## Notes on crystals with the spinel structure: effective electron mass and lattice parameter a

We consider 8 crystals with the spinel structure. Their effective electron mass and lattice parameter a were computed in Quantum ESPRESSO 7.5 at the PBE level and are listed below.

```json
[
  {"crystal": "Al2CdTe4", "electron mass (mₑ)": 0.049, "a (Å)": 11.91},
  {"crystal": "In2CdO4", "electron mass (mₑ)": 0.155, "a (Å)": 9.30},
  {"crystal": "Ga2CdO4", "electron mass (mₑ)": 0.187, "a (Å)": 8.74},
  {"crystal": "Sc2CdO4", "electron mass (mₑ)": 0.360, "a (Å)": 9.07},
  {"crystal": "MgAl2O4", "electron mass (mₑ)": 0.370, "a (Å)": 8.18},
  {"crystal": "Sc2ZnO4", "electron mass (mₑ)": 0.428, "a (Å)": 8.80},
  {"crystal": "Na2WO4", "electron mass (mₑ)": 0.541, "a (Å)": 9.25},
  {"crystal": "K2WO4", "electron mass (mₑ)": 0.615, "a (Å)": 10.08}
]
```

The table gives no sign of a clear link between the lattice parameter a and the effective electron mass. At the top of the range lies K2WO4, with an effective electron mass of 0.615 mₑ. At the bottom lies Al2CdTe4, with 0.049 mₑ.